### Table of defect formation energy, outward shift of the neighbours and maximum shift of a host atom for point defects in crystals that contain magnesium

For 10 point defects in crystals that contain magnesium, the defect formation energy, outward shift of the neighbours and maximum shift of a host atom were calculated with PET-OMat-S, using UPET. The table collects the results.

```
crystal,crystal structure,defect,defect formation energy (eV),mean outward shift of neighbours (Å),max. shift of a host atom (Å)
MgZnCd2TeS3,Pm,"S vacancy (next to 1 Cd, 2 Mg and 1 Zn), cell of 31 atoms",3.3,-0.21,0.68
MgZn2CdS4,Amm2,"S vacancy (next to 2 Mg and 2 Zn), cell of 31 atoms",4.0,-0.21,0.30
Mg2Zn2SeS3,P3m1,"S vacancy (next to 1 Mg and 3 Zn), cell of 31 atoms",3.7,-0.19,0.99
MgZnSe2,Cm,"Se vacancy (next to 4 Zn), +0.8% biaxial strain in the (10-10) plane, cell of 31 atoms",3.3,-0.09,0.79
Mg3As2,P4_2/nmc,"As vacancy (site 2 of 3), cell of 39 atoms",1.3,-0.09,0.30
MgCd2SeS2,Cm,"Mg vacancy, −2.4% biaxial strain in the (11-20) plane, cell of 23 atoms",5.1,0.00,0.27
MgZnGe2O6,Pmc2_1,"Mg-on-Zn antisite, cell of 40 atoms",-2.8,0.01,0.09
Mg3ZnSe4,R-3m,"Mg vacancy (site 1 of 2), cell of 31 atoms",3.6,0.04,0.11
MgZnO2,R-3m,"Zn vacancy, −1.5% biaxial strain in the (0001) plane, cell of 27 atoms",4.5,0.11,0.11
Mg4ZnCdO6,P-3m1,"Cd-on-Mg antisite (site 2 of 2), cell of 48 atoms",4.0,0.12,0.13
```

The S vacancy in Mg2Zn2SeS3 has the largest maximum shift of a host atom in the table, 0.99 Å, and the Mg-on-Zn antisite in MgZnGe2O6 has the smallest, at 0.09 Å. As a rule, though not without exceptions, a larger outward shift of the neighbours goes with a smaller maximum shift of a host atom in this table. The tendency does not hold for the Cd-on-Mg antisite in Mg4ZnCdO6 and the Mg-on-Zn antisite in MgZnGe2O6. The outward shift of the neighbours of the Cd-on-Mg antisite in Mg4ZnCdO6 is larger (0.12 Å against 0.01 Å), but its maximum shift of a host atom is larger (0.13 Å against 0.09 Å). The trend also fails for the Se vacancy in MgZnSe2 relative to the S vacancy in MgZn2CdS4. Although its outward shift of the neighbours is larger (-0.09 Å versus -0.21 Å), the Se vacancy in MgZnSe2 has a maximum shift of a host atom of 0.79 Å, which is larger than the 0.30 Å of the S vacancy in MgZn2CdS4. Averaged over the 3 crystals that contain oxygen, the maximum shift of a host atom is 0.11 Å. For the remaining crystals it is 0.49 Å. All defects are taken as neutral. Their energies are given for atoms exchanged with the pure elements.